A look at formation energy, Fermi velocity, density of states near the Fermi level and volume per atom in crystals of space group I4/mmm

None of the values below were measured. The formation energy, Fermi velocity, density of states near the Fermi level and volume per atom of these 7 crystals of space group I4/mmm were calculated with r2SCAN in the unnamed code.

```
crystal  formation energy (eV/atom)  mean Fermi velocity (×10⁵ m/s)  DOS within 0.2 eV of the Fermi level (states/eV per atom)  volume per atom (Å³)
Cu2Ru                         0.231                           4.403                                                        0.8                12.283
Cu2Ir                         0.139                           3.939                                                        0.8                12.542
Cu2Pt                        -0.134                           8.450                                                        0.3                12.750
Au3Pt                         0.027                           9.621                                                        0.3                16.915
HfAl3                        -0.429                           6.958                                                        0.3                17.023
TaAu2                         0.036                           4.225                                                        0.6                17.288
MgIn3                        -0.062                          13.062                                                        0.4                24.324
```

MgIn3 tops the list for Fermi velocity with 13.062 ×10⁵ m/s, while Cu2Ir comes last with 3.939 ×10⁵ m/s. As a rule, the Fermi velocity falls as the density of states near the Fermi level rises in this table. MgIn3 and Cu2Pt go against this tendency. MgIn3 has the higher density of states near the Fermi level (0.4 states/eV per atom against 0.3 states/eV per atom), yet its Fermi velocity is higher than that of Cu2Pt: 13.062 ×10⁵ m/s compared with 8.450 ×10⁵ m/s. Split the table in two. The 3 crystals that contain copper average 5.597 ×10⁵ m/s in Fermi velocity, the remainder 8.466 ×10⁵ m/s.